Using SIESTA 5.4.2 at the PBE+D3(BJ) level, the minimum direct gap, electron affinity and surface energy were worked out for 6 films that contain indium, as the table shows.

| crystal | crystal structure | film | minimum direct gap (eV) | electron affinity (eV) | surface energy (J/m²) |
|---|---|---|---|---|---|
| GaInO3(10-11) | R-3 | 8.6 Å | 0.96 | 5.2 | 1.855 |
| In2CuPS2(100) | I-4m2 | 8.0 Å | 0.36 | 4.4 | 0.745 |
| InP(110) | zinc blende | 8.3 Å | 1.38 | 3.7 | 0.819 |
| GaInSb2(11-20) | P3m1 | 4.5 Å | 1.35 | 3.5 | 0.488 |
| In2AsP(11-20) | R3m | 4.3 Å | 1.91 | 3.4 | 0.626 |
| AlInBiSb(11-20) | R3m | 9.2 Å | 0.87 | 3.6 | 0.563 |

Broadly, the crystals with the higher surface energies were also those with the larger electron affinities. A counterexample came from InP(110) and In2CuPS2(100): with 0.819 J/m² the surface energy of InP(110) was higher than the 0.745 J/m² of In2CuPS2(100), but its electron affinity of 3.7 eV was smaller than 4.4 eV.